## Computed surface energy and mean nearest-neighbour distance of films with (100) faces

The table below lists 19 films with (100) faces with their surface energy and mean nearest-neighbour distance. All of these values come from SevenNet-l3i5 calculations run in SevenNet 0.13.0.

```
crystal	crystal structure	film	surface energy (J/m²)	mean nearest-neighbour distance (Å)
HfGeTe(100)	P4/nmm	5.8 Å	1.1	2.8545
GaSb(100)	I-4m2	8.2 Å	0.3	2.8132
BaClF(100)	P4/nmm	8.7 Å	0.3	2.7829
ThGe2(100)	Cmmm	4.0 Å	0.9	2.7793
In2SbAs(100)	P-4m2	11.4 Å	0.3	2.7550
TiW(100)	Cmmm	9.4 Å	2.7	2.6583
In5As4P(100)	I-4m2	6.5 Å	0.5	2.6451
Zr2InNi2(100)	P4/mbm	10.8 Å	1.5	2.6026
TiCu(100)	P4/nmm	4.7 Å	1.8	2.5575
ThOsSi3(100)	I4mm	10.5 Å	1.2	2.5131
Ni5Pt(100)	C2/m	18.4 Å	2.2	2.4959
SrCoNiAs2(100)	I-4m2	8.1 Å	0.6	2.4543
W2MoSi6(100)	C2/m	5.9 Å	2.3	2.4408
Co2NiCu(100)	I4/mmm	6.9 Å	2.2	2.4087
ZrNi2Si2(100)	I4/mmm	11.2 Å	1.7	2.3715
FeTeS(100)	Pmn2_1	7.2 Å	0.7	2.2679
ScCu2IN2(100)	I-4m2	4.0 Å	0.2	2.0656
AlGa2N3(100)	Imm2	7.9 Å	1.9	1.8829
SiO2(100)	I4_1/amd	5.3 Å	1.0	1.6953
```

Sorting by surface energy tells you little about the mean nearest-neighbour distance. The two don't follow each other in any obvious way in this set. Of all the crystals here, HfGeTe(100) has the largest mean nearest-neighbour distance, at 2.8545 Å, and SiO2(100) has the smallest, at 1.6953 Å.